For 8 crystals of space group P-3m1, the table gives the mean nearest-neighbour distance and density as calculated with SevenNet-l3i5 in SevenNet. The column of mean atomic mass needs no calculation. We read it off the formula.

```
crystal   mean nearest-neighbour distance (Å)  mean atomic mass (u)  density (g/cm³)
Mn2NiO3                                 2.189                 36.09            5.574
TiAl3Ni2                                2.512                 41.03            5.027
Nb2SiN3                                 2.067                 42.65            7.259
ZrTi2WN4                                2.168                 53.35            8.168
TiTaNbC3                                2.213                 59.63            9.023
MnCdSe2                                 2.780                 81.32            6.056
MgZn2Au3                                2.756                124.33           12.246
Bi2Te                                   3.135                181.85            8.408
```

- Crystals with a higher mean atomic mass mostly have a larger mean nearest-neighbour distance as well.
- Compare Nb2SiN3 and Mn2NiO3. The mean atomic mass of Nb2SiN3 is higher, 42.65 u against 36.09 u, but its mean nearest-neighbour distance is smaller: 2.067 Å against 2.189 Å.
- The mean nearest-neighbour distance is largest for Bi2Te and smallest for Nb2SiN3: 3.135 Å against 2.067 Å.